### Table of point defects in crystals that contain magnesium with their maximum gap near the Fermi level and maximum atomic spin moment

The table lists the maximum gap near the Fermi level and maximum atomic spin moment of 10 point defects in crystals that contain magnesium, calculated with PBEsol in the unnamed code.

```
crystal      crystal structure                                      defect  max. gap near the Fermi level (eV)  max. spin moment of an atom (μB)
MgSe               zinc blende                  Mn-doped, cell of 54 atoms                                1.93                              4.26
MgO                  rock salt                  Ti-doped, cell of 54 atoms                                4.60                              1.32
MgNiO3                     R-3            H interstitial, cell of 41 atoms                                0.57                              0.69
MgTa2O6               P4_2/mnm                  Cu-doped, cell of 36 atoms                                1.69                              0.62
MgZnSn2O6                   R3  Sn vacancy (site 1 of 2), cell of 39 atoms                                1.75                              0.47
MgCN2                 P6_3/mmc                  Sb-doped, cell of 72 atoms                                2.33                              0.27
MgZn2O3                   Pmm2                                    12.5% Ag                                0.90                              0.27
Mg2Cd2Te3Se                 C2                                    5.56% Sb                                0.96                              0.20
KMgF3         cubic perovskite                Mg vacancy, cell of 39 atoms                                7.18                              0.20
MgGeO3                     R-3                  Na-doped, cell of 40 atoms                                3.80                              0.09
```

The data give no clear link between the maximum atomic spin moment and the maximum gap near the Fermi level. The smallest maximum gap near the Fermi level belongs to the H interstitial in MgNiO3 (0.57 eV), the largest maximum gap near the Fermi level to the Mg vacancy in KMgF3 (7.18 eV).